We report the mean nearest-neighbour distance and band gap of 20 sheets that contain bismuth, calculated at the PBEsol level with VASP.

| crystal | mean nearest-neighbour distance (Å) | band gap (eV) |
|---|---|---|
| BiPS3 | 2.346 | 0.71 |
| HgBiSeS2 | 2.422 | 0.74 |
| BiAsS3 | 2.439 | 1.33 |
| BiSbCl6 | 2.669 | 2.80 |
| BiIO | 2.675 | 1.55 |
| GeBi2S4 | 2.686 | 0.00 |
| GaBiTeSe2 | 2.695 | 0.00 |
| InBiPCl | 2.743 | 0.00 |
| Bi2IBrCl4 | 2.768 | 3.01 |
| GeSnBi2Sb2Se8 | 2.776 | 0.00 |
| Ge2SnBi3Sb3Se12 | 2.785 | 0.00 |
| GeBi2Se4 | 2.809 | 0.00 |
| CoBiSbTe4 | 2.825 | 0.00 |
| ScBiTe3 | 2.832 | 0.58 |
| Sc2Bi2Te5Se | 2.862 | 0.97 |
| BiSb3Te3Se2S | 2.866 | 0.54 |
| Bi2TeSeS | 2.874 | 0.98 |
| Bi4Sb4Te8SeS3 | 2.917 | 0.82 |
| TiBi3Te6 | 2.918 | 0.00 |
| SrBi2Se4 | 2.938 | 1.15 |

For the crystals listed, knowledge of the mean nearest-neighbour distance gives little indication of the band gap. For BiIO and GeBi2S4, the mean nearest-neighbour distance differs only slightly (2.675 Å versus 2.686 Å), while the band gap differs clearly (1.55 eV versus 0.00 eV). Values of the mean nearest-neighbour distance range from 2.346 Å for BiPS3 to 2.938 Å for SrBi2Se4.